Computed formation energy and mean nearest-neighbour distance across crystals that contain titanium

Each of the 10 crystals that contain titanium in the table was calculated with PBEsol in the unnamed plane-wave code, and the columns give the resulting formation energy and mean nearest-neighbour distance.

| crystal | formation energy (eV/atom) | mean nearest-neighbour distance (Å) |
|---|---|---|
| Ti2V (Cmcm) | 0.11 | 2.6141 |
| Ti2Ru3W (P4/mmm) | -0.42 | 2.6215 |
| TiPdGe (P-62m) | -0.75 | 2.5492 |
| Ti3Ag (Cu3Au type) | 0.06 | 2.8544 |
| TiVO4 (P2_12_12_1) | -2.76 | 1.8409 |
| TiGa2 (I4/mmm) | -0.25 | 2.7401 |
| HfTiSi2 (P2_1/m) | -0.86 | 2.5158 |
| TiAl (C2/m) | -0.36 | 2.7412 |
| Zr2Ti2SiGe (Amm2) | -0.71 | 2.6324 |
| TiAl2Cu (P3m1) | -0.06 | 2.6578 |

The largest mean nearest-neighbour distance in the table belongs to Ti3Ag (2.8544 Å), the smallest to TiVO4 (1.8409 Å). Most crystals with a higher formation energy also show a larger mean nearest-neighbour distance, although the pattern is not strict. Ti2V has a higher formation energy than TiAl (0.11 eV/atom against -0.36 eV/atom), yet its mean nearest-neighbour distance is smaller: 2.6141 Å against 2.7412 Å.